The following table gives longitudinal speed of sound, density and bulk modulus for 18 crystals of space group P2/m. These are calculated values, obtained with UPET at the PET-OMat-S level.

| crystal | longitudinal speed of sound (km/s) | density (g/cm³) | bulk modulus (GPa) |
|---|---|---|---|
| Nb3W | 4.584 | 10.881 | 196.6 |
| Ta3IrO8 | 5.771 | 10.072 | 232.7 |
| TiTaAl4 | 6.103 | 5.809 | 119.5 |
| Fe5Co2Ni3 | 5.264 | 8.477 | 156.0 |
| CoRh | 4.676 | 10.649 | 102.8 |
| Fe2CoNi | 5.629 | 8.393 | 180.7 |
| Co5Cu | 5.678 | 9.007 | 180.2 |
| Al3Co2Ag | 5.794 | 6.281 | 131.9 |
| CrMoAs4 | 5.382 | 6.752 | 115.1 |
| Ti2NbCo4Ag | 5.349 | 8.145 | 166.6 |
| FeNi2Pt3 | 4.314 | 15.871 | 162.6 |
| NiCu2Ag | 4.705 | 9.359 | 141.6 |
| CoNiMo2Si8 | 6.966 | 5.125 | 156.2 |
| LiV2AgO4 | 5.738 | 4.674 | 121.0 |
| HfTiNbVN4 | 7.175 | 8.471 | 256.9 |
| TiNi2RuSi8 | 6.700 | 4.669 | 137.4 |
| CrMoTe2C2 | 5.358 | 7.084 | 126.4 |
| Y3Sc2InN6 | 7.304 | 5.705 | 160.4 |

On the whole, crystals with a higher density have a lower longitudinal speed of sound. This does not hold for every pair. Ta3IrO8 has the higher density (10.072 g/cm³ against 8.145 g/cm³ for Ti2NbCo4Ag), yet its longitudinal speed of sound is higher: 5.771 km/s against 5.349 km/s. The highest density belongs to FeNi2Pt3 (15.871 g/cm³) and the lowest to TiNi2RuSi8 (4.669 g/cm³).